In this exercise we look at 17 crystals that contain nickel. Their degree of spin polarisation near the Fermi level and Fermi velocity were calculated with LDA, using GPAW, and are listed in the table. The crystal structures were relaxed beforehand with PBE, a different method from the one used for these values.

| crystal | structure | degree of spin polarisation (%) | mean Fermi velocity (×10⁵ m/s) |
|---|---|---|---|
| VNiSi | half-Heusler | 75.9 | 1.3 |
| MnCoNi | P3m1 | 20.6 | 1.8 |
| NiPd | P-3m1 | 73.2 | 1.9 |
| NiCuRh | I4mm | 16.6 | 2.2 |
| MnCoNiPt | Pmmm | 13.3 | 2.3 |
| FeNi | CsCl type | 82.6 | 2.3 |
| NiPt | I4_1/amd | 44.7 | 2.4 |
| Co2NiIr | P3m1 | 16.5 | 2.4 |
| CoNi2Pd | I4/mmm | 74.8 | 2.5 |
| Co2NiRh | Pmm2 | 34.3 | 2.5 |
| Co2NiRh | P3m1 | 32.7 | 2.7 |
| Co2NiCu | P-6m2 | 64.8 | 3.0 |
| Fe2NiPt | P2/m | 49.6 | 3.1 |
| NiPt | R-3m | 62.9 | 3.1 |
| MnNi | P4/mmm | 58.8 | 3.2 |
| ZnCoNiSn | P4mm | 0.4 | 3.6 |
| BeFeNi2 | P4/mmm | 27.6 | 3.9 |

At the top of the range of degree of spin polarisation near the Fermi level is FeNi with 82.6 %. At the bottom is ZnCoNiSn with 0.4 %. In this table, no clear link between the Fermi velocity and the degree of spin polarisation near the Fermi level can be seen.